Crystals that contain silicon: density and volume per atom

For 18 crystals that contain silicon we compute the density and volume per atom with r2SCAN, using GPAW 26.7.0, and collect the results in the table below. Unlike the other columns, the mean atomic mass requires no calculation, since the formula determines it.

```
crystal     structure  density (g/cm³)  mean atomic mass (u)  volume per atom (Å³)
TaWSi3Ge           Cm             10.0                  86.9                  14.4
TaNb3SiC3        P3m1              8.7                  65.5                  12.5
Ni4SiGe3           Pm              7.7                  60.1                  13.0
ZrHf2TiSi4         Pm              7.6                  76.1                  16.7
Si2SnPbO8        Imm2              6.8                  42.5                  10.4
TiTaMoSi6          P2              6.5                  54.8                  14.0
TiCoSiGe       Pmn2_1              6.4                  51.9                  13.4
TiNbMo2Si4       Pmm2              6.2                  55.6                  14.9
Ni3IrSi8       P4/mmm              6.0                  49.4                  13.6
Ti2V2PdSi3       Pmmm              5.8                  48.5                  13.8
ZrSiC2         P6_3mc              4.5                  35.8                  13.4
SiO2         fluorite              4.3                  20.0                   7.8
ZnSiAsP            Cc              4.1                  49.8                  20.1
TiSi3C4         P-4m2              3.4                  22.5                  11.1
Si3Ge            Cmcm              3.1                  39.2                  20.8
Ca2LaSiP         P4mm              2.8                  55.6                  33.1
SiO2         P4_12_12              2.3                  20.0                  14.2
CaSi2          rutile              1.7                  32.1                  31.9
```

The table shows a general tendency for the density to rise as the mean atomic mass rises. One exception concerns Ca2LaSiP and Si2SnPbO8: Ca2LaSiP has the higher mean atomic mass, 55.6 u compared with 42.5 u, but its density, 2.8 g/cm³, is lower than the 6.8 g/cm³ of Si2SnPbO8. Density equals mean atomic mass over volume per atom. The atoms of Ca2LaSiP are heavier than those of Si2SnPbO8, but the volume per atom, 33.1 Å³ against 10.4 Å³, is larger still in proportion, and so Ca2LaSiP is the less dense crystal. TaWSi3Ge shows the highest density in the table (10.0 g/cm³), while CaSi2 shows the lowest (1.7 g/cm³).